The following table contains calculated values of the maximum gap near the Fermi level and maximum atomic spin moment for 6 point defects in crystals that contain oxygen. The calculations were performed in GPAW with r2SCAN.

| crystal | crystal structure | defect | max. gap near the Fermi level (eV) | max. spin moment of an atom (μB) |
|---|---|---|---|---|
| Ba6Ni5O15 | R32 | Pt-doped, cell of 26 atoms | 0.680 | 1.64 |
| ZrHf2TiO8 | I-4 | Nb-doped, cell of 24 atoms | 3.088 | 0.70 |
| SiGeSn2O8 | Immm | P-doped, cell of 24 atoms | 0.765 | 0.36 |
| SiGe3O8 | Cmmm | As-doped, cell of 24 atoms | 0.921 | 0.28 |
| Mn3O4 | I4_1/amd | 8.33% Zn | 0.625 | 4.35 |
| MgZnO2 | R-3m | Zn vacancy, cell of 27 atoms | 3.636 | 0.11 |

Of the crystals in the table, the Zn vacancy in MgZnO2 has the largest maximum gap near the Fermi level, at 3.636 eV, and Mn3O4 with 8.33% Zn has the smallest, at 0.625 eV. As a rule, though not without exceptions, the crystals with the larger maximum atomic spin moment are those with the smaller maximum gap near the Fermi level. The tendency is not followed by Nb-doped ZrHf2TiO8 and P-doped SiGeSn2O8. Here Nb-doped ZrHf2TiO8 has the larger maximum atomic spin moment, 0.70 μB compared with 0.36 μB, while its maximum gap near the Fermi level of 3.088 eV is larger than the value of 0.765 eV for P-doped SiGeSn2O8.